For 6 crystals that contain selenium we calculated the formation energy, net spin moment per atom and band gap with PBEsol in VASP 6.6.1, and the table collects the results.

| crystal | formation energy (eV/atom) | net moment per atom (μB) | band gap (eV) |
|---|---|---|---|
| Mn2CuSbSe4 (Cm) | −0.1903 | 0.000 | 0.208 |
| ThMnSe3 (Cmcm) | −1.1777 | 0.962 | 0.000 |
| PrCrSe3 (cubic perovskite) | −0.8474 | 0.000 | 0.000 |
| Zn2Co2TeSeO2 (P3m1) | −0.2888 | 0.662 | 0.000 |
| LaCrSe3 (R-3c) | −1.1667 | 0.000 | 0.000 |
| Eu4Te2SeS (P4/mmm) | −1.8584 | 3.479 | 0.000 |

The formation energy is highest for Mn2CuSbSe4 (−0.1903 eV/atom) and lowest for Eu4Te2SeS (−1.8584 eV/atom). If you sort by formation energy, the net spin moment per atom tends to drop as you go along. It is a tendency, not a strict rule. One pair that breaks the pattern is Zn2Co2TeSeO2 and LaCrSe3. The formation energy of Zn2Co2TeSeO2 is −0.2888 eV/atom and that of LaCrSe3 is −1.1667 eV/atom, yet the net spin moment per atom of Zn2Co2TeSeO2, 0.662 μB, is larger than the 0.000 μB of LaCrSe3.